A comparison of maximum atomic spin moment and volume per atom across crystals of space group Immm

The table below collects the maximum atomic spin moment and volume per atom of 10 crystals of space group Immm, all of which were calculated with PBEsol in VASP.

```
crystal   max. spin moment of an atom (μB)  volume per atom (Å³)
In4Mo                                1.001                23.279
AlCo2Rh                              1.582                11.948
VSn3O8                               0.958                11.605
AlNiF5                               1.699                11.290
Co2Ni2Rh                             1.705                11.149
Ni4Rh                                0.674                11.137
Fe3Ni2                               2.554                10.919
NbV2SnO8                             1.368                10.916
Ti3VO8                               0.831                10.188
Cr3CN2                               1.504                 8.290
```

No clear relation between the volume per atom and the maximum atomic spin moment emerges from these results. Averaging the maximum atomic spin moment separately gives 1.052 μB for the 3 crystals that contain vanadium and 1.531 μB for the rest of the table.